## Volume per atom and density across crystals that contain arsenic

The table below lists the volume per atom and density of 16 crystals that contain arsenic, calculated with PBE in the unnamed code. The mean atomic mass listed in the table follows from the formula of each crystal and does not depend on the calculations. Calculations with PBE usually give slightly too large volumes and hence slightly too low densities.

\begin{tabular}{lrrrr}
\hline
crystal & structure & volume per atom (Å³) & mean atomic mass (u) & density (g/cm³) \\
\hline
Ag3BiAs & P4/nmm & 26.8 & 121.5 & 7.5 \\
Sn3As & Cu3Au type & 25.9 & 107.8 & 6.9 \\
Sn4AsSe & P4mm & 27.1 & 104.8 & 6.4 \\
GaAs2 & R-3m & 21.0 & 73.2 & 5.8 \\
B2As3 & P-3m1 & 15.6 & 49.3 & 5.3 \\
As2I & R-3m & 29.4 & 92.2 & 5.2 \\
B2As3 & Cmc2\_1 & 15.8 & 49.3 & 5.2 \\
AlAs4 & P2\_1/c & 21.9 & 65.3 & 5.0 \\
AlB3As4 & P3m1 & 16.1 & 44.9 & 4.6 \\
Al5InAs6 & R3 & 24.4 & 58.3 & 4.0 \\
GaAl3As4 & I-42m & 23.6 & 56.3 & 4.0 \\
Al5GaAs6 & P-4m2 & 23.5 & 54.5 & 3.8 \\
Al3BAs4 & P3m1 & 21.1 & 48.9 & 3.8 \\
Al2B2As & P-6m2 & 14.2 & 30.1 & 3.5 \\
Al2B2As & P6/mmm & 15.1 & 30.1 & 3.3 \\
Ca4As3 & P-62m & 36.9 & 55.0 & 2.5 \\
\hline
\end{tabular}

Of the crystals in the table, Ca4As3 has the largest volume per atom, 36.9 Å³, and Al2B2As (P-6m2) the smallest, 14.2 Å³. We can see a general tendency here: where the mean atomic mass is higher, the volume per atom is mostly larger as well. The tendency does not hold for Sn3As and Ca4As3. With a higher mean atomic mass (107.8 u against 55.0 u), Sn3As still has a smaller volume per atom (25.9 Å³ against 36.9 Å³). A further exception appears when we compare GaAs2 with GaAl3As4. Although GaAs2 has a higher mean atomic mass than GaAl3As4, 73.2 u as opposed to 56.3 u, its volume per atom is smaller, at 21.0 Å³ compared with 23.6 Å³. Among the crystals, 6 contain boron. Their volume per atom averages 16.3 Å³, and that of the others averages 26.1 Å³.